Electronic permittivity, minimum optical phonon frequency, static permittivity and volume per atom of crystals that contain hydrogen

Below are 6 crystals that contain hydrogen with their electronic permittivity, minimum optical phonon frequency, static permittivity and volume per atom. Each value was calculated in the unnamed code with r2SCAN+D3(BJ)-ATM.

```
crystal    structure  electronic relative permittivity  min. optical phonon at Γ (cm⁻¹)  static relative permittivity  volume per atom (Å³)
CdH2O2         P-3m1                             3.234                              245                           7.5                   9.8
KLaZnH6         P3m1                             5.954                              112                          31.1                  11.0
Ca2PH3O6       P-62m                             3.005                               93                          11.5                  10.3
Ca2H3NO6       P-62m                             2.846                               88                           9.2                   9.5
Li4AsH        I4_1/a                             6.146                               80                          20.3                  14.7
Ca2AsH3O6      P-62m                             3.478                               60                          29.9                  10.7
```

The volume per atom is largest for Li4AsH and smallest for Ca2H3NO6. The values are 14.7 Å³ and 9.5 Å³. In most cases, the volume per atom is larger where the electronic permittivity is higher. This is a tendency, not a rule. The trend does not hold for CdH2O2 and Ca2PH3O6. Electronic permittivity: 3.234 for CdH2O2, 3.005 for Ca2PH3O6. Volume per atom: 9.8 Å³ for CdH2O2, 10.3 Å³ for Ca2PH3O6. So CdH2O2 has the higher electronic permittivity, but its volume per atom is smaller. Mean volume per atom: 10.2 Å³ for the 3 crystals that contain calcium, 11.8 Å³ for the others. Whether a crystal can be made is not shown by these calculations. Some entries are known only in theory.